Crystals of two elements: calculated shear modulus, Debye temperature and longitudinal speed of sound

Here we look at 7 crystals of two elements. Their shear modulus, Debye temperature and longitudinal speed of sound, as listed below, are results of calculations with PET-OMAD-S, performed in UPET 0.3.1.

| crystal | shear modulus (GPa) | elastic Debye temperature (K) | longitudinal speed of sound (km/s) |
|---|---|---|---|
| Te5Se (P1) | 12.06 | 144.73 | 2.557 |
| Ba2Si (Pnma) | 13.46 | 170.56 | 2.994 |
| LaY3 (Cu3Au type) | 14.60 | 174.49 | 3.139 |
| MgAu3 (Cu3Au type) | 29.85 | 184.21 | 3.333 |
| YRh (CsCl type) | 31.45 | 244.30 | 4.297 |
| TiW2 (I4/mmm) | 65.29 | 282.39 | 4.478 |
| V3Pt (Pm-3n) | 99.62 | 425.97 | 5.734 |

Among these crystals, the shear modulus is highest for V3Pt and lowest for Te5Se, with values of 99.62 GPa and 12.06 GPa respectively. The order of the crystals by longitudinal speed of sound is identical to their order by shear modulus.